### Elastic constant C11 and shear modulus of crystals of four elements

The elastic constant C11 and shear modulus shown below for 18 crystals of four elements were calculated with MACE-MPA-0, with every run done in MACE.

\begin{tabular}{lrrr}
\hline
crystal & structure & C11 (GPa) & shear modulus (GPa) \\
\hline
HfW5CN5 & P3m1 & 598 & 170.61 \\
TaNb2CN2 & P-6m2 & 532 & 115.70 \\
VCo3Si3Ge & R3 & 316 & 90.30 \\
ScAl2GaO6 & P-3m1 & 310 & 96.97 \\
Mg4TiSiO8 & F-43m & 266 & 90.31 \\
Y2MnCrO6 & P-6m2 & 225 & 61.97 \\
Li2VOsO6 & R3 & 217 & 67.77 \\
Ba2CeSnO6 & P4/mmm & 199 & 60.71 \\
ZrNbPb2O6 & P4/m & 194 & 49.55 \\
TiAlCuPt & F-43m & 172 & 36.87 \\
AlGa2AsN2 & P3m1 & 149 & 43.64 \\
HfZn4SiO8 & I-4 & 120 & 27.61 \\
SrTaNiAs2 & I-4m2 & 113 & 23.75 \\
Y2PBr2Cl & P4/mmm & 109 & 25.65 \\
ZnSnAsP & P3m1 & 103 & 21.73 \\
LaInTeO & R3m & 101 & 19.28 \\
Ba3ZnP2Se & P4/mmm & 65 & 18.58 \\
Cs2GaAgCl6 & P-3m1 & 19 & 3.99 \\
\hline
\end{tabular}

The elastic constant C11 ranges from 19 GPa for Cs2GaAgCl6 to 598 GPa for HfW5CN5. Where the shear modulus is higher, the elastic constant C11 is usually higher too. The rule does not hold for every pair. Although ScAl2GaO6 has the higher shear modulus (96.97 GPa, compared with 90.30 GPa for VCo3Si3Ge), its elastic constant C11 of 310 GPa is lower than the 316 GPa of VCo3Si3Ge. Averaged over the 3 crystals that contain nitrogen, the elastic constant C11 is 426 GPa. For the remaining crystals the mean is 169 GPa.

Some of the crystals considered here exist only on paper, and calculations like these do not show which of them can be made.